Energy above the bulk, minimum direct gap and layer spacing in a set of sheets that contain sulfur

This table holds calculated energy above the bulk, minimum direct gap and layer spacing for 6 sheets that contain sulfur. The method was LDA, run in the unnamed plane-wave code.

```
crystal        form  energy above the bulk (J/m²)  minimum direct gap (eV)  layer spacing (Å)
Sb4Te4SeS  2 layers                         0.274                      0.5               9.79
GaInSeS    2 layers                         0.179                      1.3               7.86
SnSeS      2 layers                         0.194                      1.1               5.76
SnS2       4 layers                         0.171                      1.4               5.73
HfS2       4 layers                         0.210                      1.7               5.68
Pt3Se4S2   2 layers                         0.391                      0.4               4.79
```

On the whole, a crystal with a higher energy above the bulk has a smaller minimum direct gap. This is a tendency, not a law. HfS2 is an exception. Its energy above the bulk is higher than that of GaInSeS (0.210 J/m² against 0.179 J/m²). Yet its minimum direct gap is larger: 1.7 eV against 1.3 eV. Of all the crystals here, HfS2 has the largest minimum direct gap: 1.7 eV. At the other end sits Pt3Se4S2, with 0.4 eV.